Using VASP 6.6.1 with PBEsol, the formation energy, density and volume per atom were calculated for 10 crystals of four elements, and the results are collected below. Mean atomic mass is included as a quantity fixed by the formula, independent of the calculations.

```
crystal,structure,formation energy (eV/atom),mean atomic mass (u),density (g/cm³),volume per atom (Å³)
LiAgAsCl,Pmmn,-0.6519,56.3,4.75,19.7
BaWP2O8,C2/m,-2.3842,42.6,4.94,14.3
AlIn3Sb2P2,Fmm2,-0.1342,84.6,4.96,28.3
Si6GeSnO16,Immm,-2.4952,25.7,4.97,8.6
CuAg3Sb4S8,Pm,-0.2260,70.7,5.36,21.9
GaBSbN3,Cm,-0.0740,40.7,6.21,10.9
TiPbSO2,Pmm2,-1.8347,63.8,6.66,15.9
ZrPtPb3S7,I4mm,-0.5270,94.4,6.71,23.4
InCuSnO4,Pmc2_1,-1.2313,51.6,7.20,11.9
MnFe9PdPt,Pm,0.0668,71.6,9.97,11.9
```

In terms of volume per atom, AlIn3Sb2P2 (28.3 Å³) and Si6GeSnO16 (8.6 Å³) mark the two ends of the range. A higher mean atomic mass is, for the most part, accompanied by a larger volume per atom. The tendency does not hold for MnFe9PdPt compared with LiAgAsCl. Although the mean atomic mass of MnFe9PdPt is higher, 71.6 u as opposed to 56.3 u, its volume per atom of 11.9 Å³ is smaller than the 19.7 Å³ of LiAgAsCl. The 4 crystals that contain oxygen have a mean volume per atom of 12.7 Å³, compared with 19.4 Å³ for the rest. Although their mean atomic mass is almost equal, at 70.7 u for CuAg3Sb4S8 and 71.6 u for MnFe9PdPt, the two differ markedly in volume per atom: 21.9 Å³ against 11.9 Å³.